Crystals that contain indium compared by formation energy, mean nearest-neighbour distance and density

The table lists formation energy, mean nearest-neighbour distance and density for 18 crystals that contain indium. All values were calculated with PBEsol in VASP 6.6.1.

\begin{tabular}{lrrrr}
\hline
crystal & structure & formation energy (eV/atom) & mean nearest-neighbour distance (Å) & density (g/cm³) \\
\hline
InNO3 & R3m & -0.57 & 1.581 & 3.6 \\
InAu2N & P4/mmm & 0.73 & 2.201 & 9.8 \\
InCuSe2 & P-4m2 & -0.41 & 2.453 & 5.8 \\
In4BrN3Cl2 & Cm & -0.14 & 2.224 & 5.1 \\
InNi2Cu & P-6m2 & 0.11 & 2.472 & 8.3 \\
In5BN6 & P3m1 & 0.09 & 2.007 & 6.6 \\
GaIn5As5P & Cm & -0.20 & 2.551 & 5.4 \\
In6AsP5 & Cm & -0.20 & 2.551 & 4.9 \\
InAgSe2 & Pmn2\_1 & -0.31 & 2.563 & 5.7 \\
GaIn2BiP2 & P3m1 & -0.10 & 2.511 & 5.8 \\
In3Sb2As & Cmc2\_1 & -0.10 & 2.701 & 5.7 \\
GaInP2 & I-42d & -0.30 & 2.407 & 4.5 \\
InCdSbS4 & I-4 & -0.33 & 2.511 & 4.3 \\
LuYIn6 & P4/mmm & -0.44 & 3.200 & 8.4 \\
AlIn5N6 & Cm & -0.24 & 2.063 & 6.5 \\
In2GeSnO6 & R3 & -1.53 & 2.004 & 6.7 \\
GaIn3SbAs3 & Pm & -0.15 & 2.580 & 5.6 \\
LuZnInNi & F-43m & -0.37 & 2.798 & 10.2 \\
\hline
\end{tabular}

- At the top of the range is LuYIn6, with the largest mean nearest-neighbour distance: 3.200 Å. At the bottom is InNO3, with 1.581 Å.
- No clear link between density and mean nearest-neighbour distance appears here.
- By density, InNi2Cu and LuYIn6 are almost equal (8.3 g/cm³ and 8.4 g/cm³). By mean nearest-neighbour distance, they are not: 2.472 Å against 3.200 Å.